We calculated the Sommerfeld coefficient and quasiparticle mass enhancement of 21 crystals that contain manganese with PBEsol+DMFT, using w2dynamics. The table collects the results. Before these calculations, the structures had been relaxed with r2SCAN. The calculations assume a paramagnet at 600 K.

| crystal | structure | Sommerfeld coefficient γ (mJ/(K²·mol of atoms)) | mass enhancement |
|---|---|---|---|
| MnW3B8 | Pm | 1.56 | 1.7 |
| MnAl2Re3 | Amm2 | 1.73 | 1.2 |
| MnB2 | R-3m | 1.92 | 1.5 |
| MnAlRe | I4mm | 2.02 | 1.3 |
| Mn2B | I4/mcm | 2.46 | 1.5 |
| Mn3Al2Re | Amm2 | 2.79 | 1.5 |
| MnSi | CsCl type | 3.12 | 1.4 |
| VMnGaNi | F-43m | 3.60 | 1.5 |
| MnGa4Ir3 | Im-3m | 3.84 | 2.2 |
| Mn5C2 | C2/c | 4.06 | 1.6 |
| Mn2Al | I4/mcm | 4.91 | 1.9 |
| Mn2Ga | I4/mmm | 5.18 | 1.7 |
| MnFe | P4/mmm | 5.80 | 1.8 |
| VMn3 | Cu3Au type | 6.39 | 1.8 |
| TiV3Mn8 | P-4m2 | 6.81 | 1.5 |
| Mn2C | I4/mcm | 8.53 | 2.3 |
| Mn2SiGe | P2_1 | 9.13 | 2.5 |
| MnGa2 | P4/mmm | 10.56 | 3.4 |
| VMn2Ga | Heusler | 11.41 | 3.3 |
| Mn5Si2 | R-3m | 13.74 | 3.2 |
| MnB | I4_1/amd | 16.72 | 3.2 |

Crystals with a larger quasiparticle mass enhancement mostly have a larger Sommerfeld coefficient too. MnW3B8 and MnSi go against this. MnW3B8 has the larger quasiparticle mass enhancement, 1.7 to 1.4, while its Sommerfeld coefficient of 1.56 mJ/(K²·mol of atoms) is smaller than the 3.12 mJ/(K²·mol of atoms) of MnSi.